Calculated values of change in volume per atom and distance to the site's neighbours for 10 point defects in crystals that contain lithium follow. All runs used PET-OMat-S in UPET 0.3.1.

| crystal | crystal structure | defect | change in volume (%) | mean distance to neighbours (Å) |
|---|---|---|---|---|
| Li3BS3 | Pnma | Ge-doped, cell of 28 atoms | 2.1 | 2.28 |
| LiMgVO4 | Cmcm | Pt-doped, cell of 28 atoms | 3.7 | 2.03 |
| LiAl2Rh | Heusler | Cd-doped, cell of 32 atoms | 1.5 | 2.69 |
| SrLi4Se2I2 | P4/mmm | S-doped, cell of 36 atoms | -1.7 | 2.99 |
| LiH2N | I-4 | 12.5% C | 1.9 | 1.11 |
| Li2NbAgS4 | P-42m | 25% Br | 4.9 | 2.89 |
| Li2MgMnPd4 | R-3m | 25% In | 7.2 | 2.92 |
| Li2GaAu | F-43m | Zn-doped, cell of 32 atoms | -0.1 | 2.70 |
| LiIn2Cu3 | P-3m1 | 5.56% Ag | 1.3 | 2.72 |
| Li2In2SeS3 | C2 | 8.33% P | 0.6 | 2.55 |

The change in volume per atom ranges from -1.7 % for S-doped SrLi4Se2I2 to 7.2 % for Li2MgMnPd4 with 25% In. Knowing the distance to the site's neighbours of a crystal in this table says little about its change in volume per atom.